For 15 point defects in crystals that contain gallium, the change in volume per atom and distance to the site's neighbours given here were obtained from calculations with r2SCAN, performed in the unnamed plane-wave code.

```
crystal      crystal structure                                                                 defect  change in volume (%)  mean distance to neighbours (Å)
GaInSbN                    R3m                                             Co-doped, cell of 28 atoms                −2.922                            1.786
Ga2BP3                      Cc                                             Se-doped, cell of 36 atoms                 0.713                            2.168
Ga3AlN4                   P3m1                                              S-doped, cell of 32 atoms                 4.415                            2.278
GaIn2P3                   Imm2                                             Ge-doped, cell of 30 atoms                 0.652                            2.426
Ga2InP3                     Cm  Ge-doped, −3.6% biaxial strain in the (11-20) plane, cell of 24 atoms                 0.735                            2.442
Ga2Ag2TeS3                  C2                                             Ge-doped, cell of 32 atoms                 1.076                            2.486
AgGaS2                   I-42d                                             Cd-doped, cell of 32 atoms                 1.525                            2.505
AlGaAg2S4                  I-4                                             Cd-doped, cell of 40 atoms                 1.148                            2.510
Ga2AsP                   P-4m2                                                                  5% Hg                 0.890                            2.543
Ga5As4P                   Imm2                                             Se-doped, cell of 30 atoms                 1.610                            2.563
AlGa7As8                    Pm                                             Te-doped, cell of 32 atoms                 2.381                            2.696
Al2GaIn3Sb6              P-4m2                                             Ge-doped, cell of 24 atoms                −0.481                            2.734
AlGa2In5Sb8               Amm2                                             Mg-doped, cell of 32 atoms                 0.814                            2.789
GaTe                 rock salt                                             Si-doped, cell of 54 atoms                −0.144                            2.881
ThGa2                   P6/mmm                                             Ta-doped, cell of 24 atoms                −3.497                            3.134
```

The values of the change in volume per atom span the interval between −3.497 %, found for Ta-doped ThGa2, and 4.415 %, found for S-doped Ga3AlN4. The values given here reveal no systematic dependence of the change in volume per atom on the distance to the site's neighbours.